### Crystals of space group I4/mmm: formation energy and mean nearest-neighbour distance

Calculations with PET-OMat-S in UPET 0.3.1 were carried out for 9 crystals of space group I4/mmm. The table lists the resulting formation energy and mean nearest-neighbour distance.

| crystal | formation energy (eV/atom) | mean nearest-neighbour distance (Å) |
|---|---|---|
| V2S5 | -0.3222 | 2.21 |
| Hf5C2N3 | -1.5258 | 2.25 |
| Co2Si | -0.3236 | 2.34 |
| VNi3 | -0.2368 | 2.49 |
| CeGa2Ni2 | -0.4949 | 2.55 |
| Ni5Pd3 | 0.0390 | 2.60 |
| Se7S | 0.2475 | 2.76 |
| BaAu2S2 | -0.6108 | 2.85 |
| BaYAs | -0.6641 | 2.95 |

The highest formation energy in the table belonged to Se7S, at 0.2475 eV/atom, and the lowest to Hf5C2N3, at -1.5258 eV/atom. No clear relation between the mean nearest-neighbour distance and the formation energy was found in this table.